Calculations with PET-OMat-S in UPET 0.3.1 gave the volume per atom and shear modulus shown below for 12 crystals that contain gold. The mean atomic mass is given for reference. It comes from the formula, not from the calculations.

```
crystal,mean atomic mass (u),volume per atom (Å³),shear modulus (GPa)
InAg2Au (P4/mmm),132,18.958,16.09
GaAuTe2 (R3m),130,31.900,11.87
AuPd (P4/mmm),152,16.551,27.82
Cd3CoAgAu3 (P4mm),137,18.114,24.58
AgAuSn2 (P-3m1),136,24.124,13.96
Ni5AuSn6 (R-3),100,18.403,34.65
Ni5AuSn2 (Amm2),91,13.939,51.92
VAu7 (Fm-3m),179,17.739,16.26
YCo2Au2As2 (Pm),107,17.217,23.85
La2AuPt (Amm2),167,26.765,18.27
LaGdAu4 (F-43m),181,22.347,8.94
InNi2Au (P4/mmm),107,14.781,55.19
```

As a rule, the shear modulus is lower for the crystals whose volume per atom is larger. Ni5AuSn6 departs from the tendency relative to YCo2Au2As2: a larger volume per atom (18.403 Å³ against 17.217 Å³) with a higher shear modulus (34.65 GPa against 23.85 GPa). The shear modulus ranges from 8.94 GPa for LaGdAu4 to 55.19 GPa for InNi2Au. The 3 crystals that contain nickel have a mean shear modulus of 47.25 GPa. The others average 17.96 GPa.